## Table of shear modulus, Grüneisen parameter, entropy at 298 K and mean nearest-neighbour distance: crystals of space group R-3m

The shear modulus, Grüneisen parameter, entropy at 298 K and mean nearest-neighbour distance below were calculated for 12 crystals of space group R-3m with PET-OMAD-S, using UPET.

```
crystal,shear modulus (GPa),Grüneisen parameter at 300 K,entropy at 298 K (J/(K·mol of atoms)),mean nearest-neighbour distance (Å)
Nb2VB6,197.3,1.425,13,1.9565
YMg2B6,125.9,1.244,13,2.0569
ZrHf2B6,207.5,1.190,14,2.0424
NbMo2B6,168.8,2.405,16,1.9588
Lu2ZrB6,164.7,3.766,17,2.0637
NaInO2,56.9,1.327,22,2.2671
LuOF,98.7,1.582,25,2.2613
Ba2CuClO2,13.5,1.143,35,2.2943
Sr2BrN,29.0,1.573,36,2.7584
NaSbTe2,16.2,1.891,48,3.1057
SnPbTe2,22.0,3.024,53,3.1649
TlSbTe2,17.7,1.974,53,3.1310
```

A larger mean nearest-neighbour distance tends to go with a lower shear modulus. Against this tendency, the mean nearest-neighbour distance of SnPbTe2 exceeds that of Ba2CuClO2 (3.1649 Å against 2.2943 Å), while its shear modulus is higher: 22.0 GPa against 13.5 GPa. The 5 entries that contain boron average 172.8 GPa in shear modulus, against 36.3 GPa for all other entries.